Here we collect calculated values of the minimum optical phonon frequency, maximum zone-centre phonon frequency without LO shift, density and volume per atom for 11 crystals with the Heusler structure. Every value comes from MACE-MPA-0 calculations run in MACE.

| crystal | min. optical phonon at Γ (cm⁻¹) | max. phonon at Γ, no LO shift (cm⁻¹) | density (g/cm³) | volume per atom (Å³) |
|---|---|---|---|---|
| AlIr2W | −40.7 | 242.26 | 16.67 | 14.8 |
| Al2PtIr | 97.5 | 282.71 | 12.96 | 14.1 |
| Ni2HgGe | 101.8 | 148.49 | 11.17 | 14.5 |
| TiZn2Pt | 93.5 | 216.05 | 10.54 | 14.7 |
| Ni2RuSi | 143.4 | 213.49 | 8.62 | 11.9 |
| LiIn2Pd | 101.9 | 286.61 | 7.83 | 18.2 |
| LiInAg2 | 82.6 | 269.04 | 7.66 | 18.3 |
| LiCo2Sn | 168.1 | 352.92 | 7.64 | 13.2 |
| MnAlNi2 | 180.8 | 311.37 | 6.79 | 12.2 |
| Li2SnPb | 54.2 | 248.35 | 6.47 | 21.8 |
| CsLi2Sb | 77.9 | 197.40 | 4.02 | 27.7 |

The volume per atom ranges from 11.9 Å³ for Ni2RuSi up to 27.7 Å³ for CsLi2Sb. The volume per atom and the minimum optical phonon frequency tend to move in opposite directions: a larger volume per atom mostly goes with a lower minimum optical phonon frequency. The trend does not hold for LiIn2Pd and Al2PtIr. Although the volume per atom of LiIn2Pd is larger (18.2 Å³ against 14.1 Å³), its minimum optical phonon frequency of 101.9 cm⁻¹ is higher than the 97.5 cm⁻¹ of Al2PtIr. The phonon frequencies are listed below. Bear in mind that a negative value represents an imaginary frequency, so a structure with one is not stable in this form.